This table collects calculated band gaps for 12 crystals of space group P2_1/c, obtained with rSCAN in VASP 6.6.1. Before these calculations, the structures were relaxed with a different method, PBEsol. The column for mean atomic mass follows from the formula of each crystal and does not depend on the calculations.

| crystal | mean atomic mass (u) | band gap (eV) |
|---|---|---|
| CsInTe3 | 126.11 | 1.320 |
| AgSb2 | 117.13 | 0.498 |
| Bi2O3 | 93.19 | 2.506 |
| TaNO | 70.32 | 2.288 |
| HfO2 | 70.16 | 4.558 |
| PbTe2O6 | 62.04 | 1.933 |
| AgP2 | 56.61 | 0.819 |
| FeAsS | 54.28 | 0.885 |
| BaPO3 | 43.26 | 5.806 |
| ZrO2 | 41.07 | 4.108 |
| TiRuO4 | 35.49 | 0.000 |
| TiO2 | 26.62 | 2.581 |

The band gap of BaPO3, 5.806 eV, is the largest value in the table, and that of TiRuO4, 0.000 eV, is the smallest. Comparing the mean atomic mass with the band gap across the table reveals no clear pattern. Each step down the group in the series TiO2 2.581 eV, ZrO2 4.108 eV, HfO2 4.558 eV leads to a higher band gap.